**Calculated band gaps of crystals that contain oxygen**

The band gaps given here for 10 crystals that contain oxygen were calculated, with r2SCAN50 as the method and VASP 6.6.1 as the code. Before these calculations, the structures had been relaxed with r2SCAN. Unlike the other columns, the mean atomic mass is simply worked out from the formula.

| crystal | structure | mean atomic mass (u) | band gap (eV) |
|---|---|---|---|
| Cu2HgSiO4 | Pmn2_1 | 52 | 2.95 |
| Sr2LuFeO6 | Fm-3m | 50 | 3.55 |
| MgCd2O3 | P-3m1 | 50 | 5.19 |
| Bi2TeO6 | Cmce | 71 | 5.75 |
| ZnMoO4 | I4_1/a | 38 | 6.34 |
| MgZn2O3 | P-3m1 | 34 | 7.28 |
| CaMoO4 | I4_1/a | 33 | 8.16 |
| MgGeO3 | Cmcm | 29 | 8.36 |
| ZrSiO4 | I4_1/amd | 31 | 10.15 |
| Zr2SiGeO8 | I-4m2 | 34 | 10.16 |

As a rule, the band gap tends to be smaller where the mean atomic mass is higher. Compare Bi2TeO6 and Sr2LuFeO6: Bi2TeO6 has a higher mean atomic mass, 71 u against 50 u, and still its band gap of 5.75 eV is larger than the 3.55 eV of Sr2LuFeO6. The band gap ranges from 2.95 eV for Cu2HgSiO4 to 10.16 eV for Zr2SiGeO8.